**Crystals of three elements, calculated density and volume per atom**

The table below lists the density and volume per atom of 8 crystals of three elements, calculated at the r2SCAN level with the unnamed plane-wave code.

| crystal | structure | density (g/cm³) | volume per atom (Å³) |
|---|---|---|---|
| In4SbP3 | P-43m | 5.01 | 27.94 |
| ScGaAs2 | P3m1 | 4.27 | 25.75 |
| GaAuSe2 | I-42d | 7.18 | 24.54 |
| BaSb2O6 | P-31m | 5.56 | 15.83 |
| Ga3PN2 | P-1 | 5.18 | 14.32 |
| Cr6GeSn | P-6m2 | 8.00 | 13.06 |
| CrBiO3 | R32 | 7.99 | 12.85 |
| HfPbH6 | R-3m | 9.00 | 9.03 |

Broadly, density and volume per atom move in opposite directions: where the density is higher, the volume per atom is usually smaller. GaAuSe2 and Ga3PN2 are an exception: the density of GaAuSe2 is higher (7.18 g/cm³ against 5.18 g/cm³), but its volume per atom of 24.54 Å³ is larger than that of Ga3PN2 (14.32 Å³). The higher density of GaAuSe2 follows from its heavier atoms. Its mean atomic mass is 106 u, against 45 u for Ga3PN2, which outweighs its larger volume per atom.